I calculated mean nearest-neighbour distance, density and band gap for 14 crystals of space group P2 with PBEsol, using GPAW 26.7.0. The results are collected in the table below. Unlike the other columns, the mean atomic mass needs no calculation. The formula gives it.

<table>
<tr><th>crystal</th><th>mean nearest-neighbour distance (Å)</th><th>density (g/cm³)</th><th>band gap (eV)</th><th>mean atomic mass (u)</th></tr>
<tr><td>SiGeCO6</td><td>1.4997</td><td>3.12</td><td>4.16</td><td>23.2</td></tr>
<tr><td>Ti2Al5Ni</td><td>2.6720</td><td>3.99</td><td>0.00</td><td>36.2</td></tr>
<tr><td>Zr2TiVSi8</td><td>2.5368</td><td>4.75</td><td>0.00</td><td>42.2</td></tr>
<tr><td>HfTi2SnO8</td><td>1.9493</td><td>5.69</td><td>3.13</td><td>43.4</td></tr>
<tr><td>ZrSiGePbO8</td><td>1.8864</td><td>6.84</td><td>1.65</td><td>43.9</td></tr>
<tr><td>MgTiTa2O8</td><td>1.9303</td><td>7.09</td><td>2.78</td><td>46.8</td></tr>
<tr><td>MgZnW2O8</td><td>1.8720</td><td>7.42</td><td>3.06</td><td>48.8</td></tr>
<tr><td>ZrMoSi4</td><td>2.5620</td><td>5.65</td><td>0.00</td><td>49.9</td></tr>
<tr><td>MgZrTa2O8</td><td>1.9561</td><td>7.24</td><td>3.81</td><td>50.5</td></tr>
<tr><td>Sr2Al5Ga3</td><td>2.7443</td><td>4.04</td><td>0.00</td><td>51.9</td></tr>
<tr><td>ZnCdW2O8</td><td>1.8843</td><td>7.98</td><td>2.89</td><td>56.1</td></tr>
<tr><td>MgHfTa2O8</td><td>1.9574</td><td>8.29</td><td>3.90</td><td>57.7</td></tr>
<tr><td>HfTaMoSi6</td><td>2.5566</td><td>7.96</td><td>0.00</td><td>69.3</td></tr>
<tr><td>InAu9Sn2</td><td>2.8707</td><td>15.94</td><td>0.00</td><td>177.1</td></tr>
</table>

The mean nearest-neighbour distance and the band gap tend to move in opposite directions in this table. A crystal with a larger mean nearest-neighbour distance will most often have a smaller band gap. A few may break the pattern. Here is a case that breaks the rule. MgHfTa2O8 has a mean nearest-neighbour distance of 1.9574 Å, ZrSiGePbO8 one of 1.8864 Å. So the mean nearest-neighbour distance is larger for MgHfTa2O8. Its band gap is 3.90 eV, though, and that is larger than 1.65 eV for ZrSiGePbO8.

In this table, 8 crystals contain oxygen. Their mean band gap is 3.17 eV. The remaining crystals average 0.00 eV. Take the series MgTiTa2O8 2.78 eV, MgZrTa2O8 3.81 eV, MgHfTa2O8 3.90 eV. One element is swapped for the next one down its group. Each swap raises the band gap.

With PBEsol, calculated band gaps usually come out below the measured ones.